**Crystals of space group P3m1 that contain nitrogen: Fermi velocity and density of states near the Fermi level**

I calculated the Fermi velocity and density of states near the Fermi level of 7 crystals of space group P3m1 that contain nitrogen with PBEsol, using VASP, and the values are collected in the table below. The atomic positions and cells were taken from a prior PBE relaxation. Keep in mind that the mean atomic mass is not a computed result. It is fixed by the composition.

<table>
<tr><th>crystal</th><th>mean atomic mass (u)</th><th>mean Fermi velocity (×10⁵ m/s)</th><th>DOS within 0.2 eV of the Fermi level (states/eV per atom)</th></tr>
<tr><td>AlInSbN</td><td>69.39</td><td>4.372</td><td>0.228</td></tr>
<tr><td>NbVN2</td><td>42.97</td><td>2.655</td><td>0.554</td></tr>
<tr><td>TiWN2</td><td>64.93</td><td>2.581</td><td>0.236</td></tr>
<tr><td>TiMoN2</td><td>42.96</td><td>2.505</td><td>0.435</td></tr>
<tr><td>TaNbN2</td><td>75.47</td><td>3.272</td><td>0.255</td></tr>
<tr><td>TiCrN2</td><td>31.97</td><td>3.259</td><td>0.687</td></tr>
<tr><td>AlGaSbN</td><td>58.12</td><td>8.608</td><td>0.241</td></tr>
</table>

There is a loose tendency for crystals with a higher mean atomic mass to have a lower density of states near the Fermi level. An exception I noticed is TaNbN2: its mean atomic mass of 75.47 u is above the 64.93 u of TiWN2, but its density of states near the Fermi level, 0.255 states/eV per atom, is higher than the 0.236 states/eV per atom I get for TiWN2. When only one element is replaced by the next one down its group, I see the density of states near the Fermi level decrease each time: TiCrN2 0.687 states/eV per atom, TiMoN2 0.435 states/eV per atom, TiWN2 0.236 states/eV per atom.